The volume per atom, band gap, density and lattice parameter c shown here for 13 crystals with the wurtzite structure are calculated values. SIESTA was used, with vdW-DF-cx as the method.

```
crystal  volume per atom (Å³)  band gap (eV)  density (g/cm³)   c (Å)
PtGe                    17.01           0.00             13.1  8.6792
CdTe                    34.33           0.82              5.8  7.4919
CuSe                    20.71           0.00              5.7  6.7148
ZnO                     12.07           0.92              5.6  5.2459
GaSb                    29.60           0.00              5.4  7.1911
ZnSe                    23.30           1.40              5.1  6.6022
BeTe                    22.41           2.73              5.1  6.5699
ZnS                     19.47           2.43              4.2  6.2295
BN                       5.98           5.23              3.4  4.2253
MgSe                    27.05           2.69              3.2  6.8565
BP                      11.92           1.09              2.9  5.3309
LiBr                    26.00           4.98              2.8  6.7229
LiF                     10.69           7.36              2.0  4.7901
```

For CdTe, a volume per atom of 34.33 Å³ is calculated, which is the largest in the table. The smallest volume per atom is that of BN, 5.98 Å³. In general, the lattice parameter c is larger where the volume per atom is larger. An exception is found for ZnSe and PtGe: the volume per atom of ZnSe is larger (23.30 Å³ against 17.01 Å³), yet its lattice parameter c is smaller (6.6022 Å against 8.6792 Å). Down the group, the volume per atom is found to increase at each step (ZnO 12.07 Å³, ZnS 19.47 Å³, ZnSe 23.30 Å³).